For 8 crystals of space group F-43m, we calculated the shear modulus, elastic constant C11 and elastic constant C12 with MACE-MPA-0 in MACE, and the results are listed in the table.

| crystal | shear modulus (GPa) | C11 (GPa) | C12 (GPa) |
|---|---|---|---|
| TiNbNi4 | 81.9 | 281.05 | 146.6 |
| ZnIn4CdO8 | 49.4 | 178.01 | 106.6 |
| SiSn6O8 | 11.0 | 32.33 | 21.6 |
| SiPb6O8 | 17.0 | 48.46 | 24.5 |
| Sc4ZnCdO8 | 58.0 | 194.99 | 118.4 |
| AlNiCuRu | 47.1 | 187.97 | 163.9 |
| AlCoCuRu | 68.7 | 221.86 | 156.3 |
| SiGe6O8 | 21.5 | 66.61 | 40.8 |

You will see that shear modulus and elastic constant C11 tend to rise together: where the shear modulus is higher, the elastic constant C11 is mostly higher as well. A counterexample is ZnIn4CdO8, which has a higher shear modulus than AlNiCuRu (49.4 GPa against 47.1 GPa) and still an elastic constant C11 that is lower (178.01 GPa against 187.97 GPa). It helps to group the crystals. Those that contain silicon, 3 in all, have a mean shear modulus of 16.5 GPa, while the others come to 61.0 GPa. Do not expect every group to give a clean trend: in SiGe6O8 21.5 GPa, SiSn6O8 11.0 GPa, SiPb6O8 17.0 GPa the shear modulus does not rise or fall throughout.